### Crystals of space group R3m: Young's modulus, elastic constant C13 and formation energy

For 14 crystals of space group R3m, we calculated the Young's modulus, elastic constant C13 and formation energy. The calculations used PBEsol and were carried out in GPAW. Unlike the other columns, the mean atomic mass is not a calculated value. It is read off the formula.

```
crystal     mean atomic mass (u)  Young's modulus (GPa)  C13 (GPa)  formation energy (eV/atom)
InAlSb2                       96                  63.79         27                       -0.09
Ge4TeSe3                      82                  78.63         30                       -0.20
MnCdTeSe                      93                  37.91         32                       -0.22
MgTiNi2Bi2                   101                 135.53         61                       -0.32
B2PN                          17                 438.12         82                       -0.33
CaSiGe                        47                 107.41         26                       -0.45
ZnCdSe2                       84                  55.10         39                       -0.59
AlCdPS                        51                  81.10         48                       -0.62
Be3CdSe3S                     51                  93.33         47                       -0.72
Zn2SeS                        60                  82.40         42                       -0.74
ScInN2                        47                 124.22         91                       -0.85
Na2Li2TeSe                    44                  28.57         19                       -0.99
CsGeI3                       117                  22.63         10                       -1.04
Ba2HF3                        55                  63.77         36                       -3.02
```

The elastic constant C13 is highest for ScInN2 (91 GPa) and lowest for CsGeI3 (10 GPa). There is a clear tendency here. The Young's modulus is usually higher when the elastic constant C13 is higher. Compare ZnCdSe2 with CaSiGe. The elastic constant C13 is 39 GPa for ZnCdSe2 and 26 GPa for CaSiGe. The Young's modulus is 55.10 GPa for ZnCdSe2 and 107.41 GPa for CaSiGe. So ZnCdSe2 has the higher elastic constant C13 but the lower Young's modulus. Calculations like these cannot tell whether every one of these crystals can actually be made. Some of them exist only on paper.